**Calculated minimum direct gaps of crystals that contain antimony**

The table below gives the minimum direct gaps of 10 crystals that contain antimony, calculated with PBEsol0 in VASP. All crystal structures were relaxed beforehand with PBE. The mean atomic mass requires no calculation, being determined by the formula.

```
crystal	structure	mean atomic mass (u)	minimum direct gap (eV)
AlGaInSb3	P3m1	96.13	0.985
LaCuSbCl	R3m	89.92	2.906
CuSbSe2	Pnma	85.81	1.964
Ga5Sb2As2P	Cm	77.30	1.276
Al2Sb4As3P3	P3m1	71.56	1.271
PbBiSbO6	P312	70.44	3.023
Ta3SbO10	Amm2	58.90	5.476
Al5Sb2As2P	Cm	55.92	2.216
TaSbO5	Pm	54.67	4.003
KSbN2O8	R-3	26.41	4.641
```

The minimum direct gaps and mean atomic masses broadly run in opposite directions: crystals with a larger minimum direct gap mostly show a lower mean atomic mass. One departure from the tendency involves LaCuSbCl and Al2Sb4As3P3. Although LaCuSbCl has the larger minimum direct gap of the two, at 2.906 eV against 1.271 eV, its mean atomic mass of 89.92 u is higher than the 71.56 u of Al2Sb4As3P3. The mean minimum direct gap is 4.286 eV for the 4 crystals that contain oxygen and 1.770 eV for the remainder. Of the crystals listed, Ta3SbO10 has the largest minimum direct gap (5.476 eV) and AlGaInSb3 the smallest minimum direct gap (0.985 eV).